## Films with (0001) faces, work function, mean nearest-neighbour distance, surface energy and density of states near the Fermi level

This entry collects 18 films with (0001) faces. For each one I list the work function, mean nearest-neighbour distance, surface energy and density of states near the Fermi level, calculated in GPAW 26.7.0 at the PBE level.

| crystal | crystal structure | film | work function (eV) | mean nearest-neighbour distance (Å) | surface energy (J/m²) | DOS within 0.2 eV of the Fermi level (states/eV per atom) |
|---|---|---|---|---|---|---|
| Pd(0001) | hcp | 13.7 Å | 5.28 | 2.77 | 1.25 | 2.38 |
| Rh(0001) | hcp | 13.2 Å | 5.19 | 2.68 | 1.96 | 1.97 |
| Ru(0001) | hcp | 8.5 Å | 4.99 | 2.60 | 2.63 | 1.28 |
| AlCo2Si2(0001) | P-3m1 | 13.9 Å | 4.96 | 2.32 | 1.59 | 0.28 |
| FeCo2(0001) | P-3m1 | 6.2 Å | 4.90 | 2.49 | 2.18 | 1.13 |
| Cu(0001) | hcp | 6.4 Å | 4.79 | 2.56 | 1.24 | 0.36 |
| Ti3Se4(0001) | P6_3/m | 8.9 Å | 4.48 | 2.50 | 0.76 | 0.85 |
| Ti(0001) | hcp | 13.8 Å | 4.39 | 2.79 | 1.97 | 1.53 |
| Ag(0001) | hcp | 19.1 Å | 4.39 | 2.92 | 0.76 | 0.30 |
| TaGe2(0001) | P6_222 | 11.3 Å | 4.35 | 2.62 | 1.73 | 0.71 |
| Pt2Si3(0001) | P6_3/mmc | 18.2 Å | 4.32 | 2.46 | 1.11 | 0.33 |
| Zr(0001) | hcp | 7.8 Å | 4.21 | 3.11 | 1.63 | 1.76 |
| WPb2(0001) | P6_222 | 7.6 Å | 4.19 | 2.91 | 0.61 | 1.34 |
| LiZn3(0001) | P6_3/mmc | 8.7 Å | 4.11 | 2.72 | 0.73 | 0.31 |
| Zn(0001) | hcp | 14.8 Å | 4.10 | 2.66 | 0.36 | 0.20 |
| LiAg2(0001) | P-3m1 | 20.6 Å | 3.98 | 2.77 | 0.56 | 0.29 |
| Lu(0001) | hcp | 21.9 Å | 3.37 | 3.39 | 1.17 | 2.06 |
| Cs(0001) | hcp | 4.4 Å | 2.24 | 5.55 | 0.06 | 1.11 |

Ru(0001) has the highest surface energy in the table (2.63 J/m²), and Cs(0001) has the lowest surface energy (0.06 J/m²). Crystals with a higher surface energy mostly have a larger work function as well, though not in every case. I note Ti(0001) as an exception. Against Pd(0001), it has the higher surface energy (1.97 J/m² against 1.25 J/m²), while its work function is smaller (4.39 eV against 5.28 eV).